All values in the table come from PBEsol calculations in Quantum ESPRESSO 7.5, and they cover the volume per atom, elastic constant C13 and elastic constant C33 of 10 crystals of space group I-4.

```
crystal      volume per atom (Å³)  C13 (GPa)  C33 (GPa)
MgAl2GeN4                    11.1        143      257.4
AlInCdSe4                    26.4         26       49.1
SnSiO4                       17.7         16       34.6
YAl2InN4                     13.2        139      165.2
TiSiO4                       20.5         95      130.8
Hf2SiGeO8                    10.0        150      351.3
BNO4                          8.0        104      241.1
Ga2CdSe4                     25.1         32       54.7
AlCuHg2Se4                   24.8         53       74.7
AlCdCuHgSe4                  24.6         53       75.7
```

The highest elastic constant C13 belongs to Hf2SiGeO8 (150 GPa), while SnSiO4 has the lowest (16 GPa). Broadly speaking, a crystal with a higher elastic constant C13 also has a higher elastic constant C33, but the pattern is not strict. Compare YAl2InN4 with BNO4. The elastic constant C13 of YAl2InN4 is higher (139 GPa against 104 GPa), and still its elastic constant C33 of 165.2 GPa is lower than that of BNO4, which is 241.1 GPa. Averaged over the 3 crystals that contain nitrogen, the elastic constant C13 comes to 129 GPa. For the rest it is 61 GPa.